The table below lists the minimum direct gaps of 6 crystals of space group R3m that contain phosphorus, as I calculated them with r2SCAN0 in VASP. I had relaxed the crystal structures with r2SCAN before these calculations. The mean atomic mass in the table is not a calculated result. It follows from the formula. Calculations of this kind do not show whether all of these crystals can be made, and some of them exist only on paper.

| crystal | mean atomic mass (u) | minimum direct gap (eV) |
|---|---|---|
| BaPH | 56.4 | 2.821 |
| Ga5Sb2As2P | 77.3 | 1.045 |
| B2PN | 16.7 | 3.166 |
| Al5Sb2As2P | 55.9 | 2.197 |
| In5Sb2As2P | 99.8 | 0.494 |
| Al2PN | 24.7 | 1.216 |

The minimum direct gap of B2PN, 3.166 eV, is the largest in the table, and that of In5Sb2As2P, 0.494 eV, is the smallest. Crystals with a larger minimum direct gap mostly have a lower mean atomic mass. I note BaPH and Al2PN as one departure from the rule. The minimum direct gap of BaPH (2.821 eV) is larger than that of Al2PN (1.216 eV), and still its mean atomic mass, 56.4 u, is higher than 24.7 u. The minimum direct gap drops steadily as the changing element moves down its group (Al5Sb2As2P 2.197 eV, Ga5Sb2As2P 1.045 eV, In5Sb2As2P 0.494 eV).